**Table of band gaps for crystals that contain nitrogen**

This entry collects band gaps for 17 crystals that contain nitrogen. The values come from mBJ calculations carried out in VASP 6.6.1. Before these calculations, the structures had been relaxed using PBEsol. Mean atomic masses are taken from the chemical formula rather than from the calculations. Not all of these crystals need be possible to make. Calculations like these do not decide that, and some exist only on paper.

| crystal | mean atomic mass (u) | band gap (eV) |
|---|---|---|
| LiSiNO (Pca2_1) | 16.26 | 7.2 |
| Al5BN6 (P3m1) | 19.15 | 4.4 |
| Si5GeN8 (R-3m) | 23.22 | 3.8 |
| AlGa2B3N6 (Cm) | 23.57 | 4.2 |
| LiGeNO (Pca2_1) | 27.39 | 5.0 |
| TiGeN2O (P2_1) | 32.90 | 3.4 |
| Al2InN3 (I-4m2) | 35.13 | 2.7 |
| ScAlInN3 (I4mm) | 38.13 | 1.7 |
| LiSnNO (Pca2_1) | 38.91 | 2.9 |
| ScGa5N6 (Cm) | 39.80 | 3.4 |
| HfSi2N4 (I-42d) | 41.53 | 4.1 |
| Ge5SnN8 (R-3m) | 42.42 | 2.5 |
| La3Al3N2O6 (Cm) | 44.41 | 3.5 |
| HfGe5N8 (R-3m) | 46.69 | 2.1 |
| HfGe5N8 (Pm) | 46.69 | 2.9 |
| AlGaIn2N4 (R3m) | 47.80 | 1.3 |
| Ga3B3As5N (P31m) | 52.52 | 1.7 |

There is a broad tendency for the band gap to fall as the mean atomic mass rises, with some exceptions. La3Al3N2O6 does not follow this pattern: its mean atomic mass is higher than that of Al2InN3 (44.41 u against 35.13 u), yet its band gap is larger (3.5 eV against 2.7 eV). The 3 crystals that contain silicon have a mean band gap of 5.0 eV. For the remainder the mean is 3.0 eV. For LiSiNO 7.2 eV, LiGeNO 5.0 eV, LiSnNO 2.9 eV, which differ only in one element taken from successive rows of the same group, the band gap drops each time. LiSiNO has the largest band gap in the table, at 7.2 eV, while AlGaIn2N4 has the smallest, at 1.3 eV.